## Calculated band gaps for crystals that contain carbon

Here we look at 7 crystals that contain carbon. The table shows their band gaps. We calculated these values with SCAN0, using VASP. Keep in mind how the structures were prepared. They were relaxed earlier with HSE06+D3. The average atomic mass is given for reference. It follows from the formula of each crystal.

```
crystal    structure  band gap (eV)  mean atomic mass (u)
H4CN2O        P2_1/c           7.20                     8
H4CSN2        P2_1/c           6.51                    10
PH2C8OF3         P-1           2.93                    13
H4SeCN2       P2_1/c           5.75                    15
PH2SeC8F3        P-1           2.91                    18
PTeH2C8F3        P-1           2.49                    21
TeH4CN2       P2_1/c           5.03                    21
```

The mean atomic mass and the band gap tend to move in opposite directions. Where the mean atomic mass is higher, the band gap is usually smaller. A few crystals may not follow this. Not every crystal follows this trend. Compare TeH4CN2 with PH2SeC8F3. TeH4CN2 has the higher mean atomic mass of the two, 21 u against 18 u. Yet its band gap is larger, 5.03 eV against 2.91 eV. Let us compare averages. The 3 crystals that contain fluorine have a mean band gap of 2.78 eV. The rest have a mean band gap of 6.12 eV.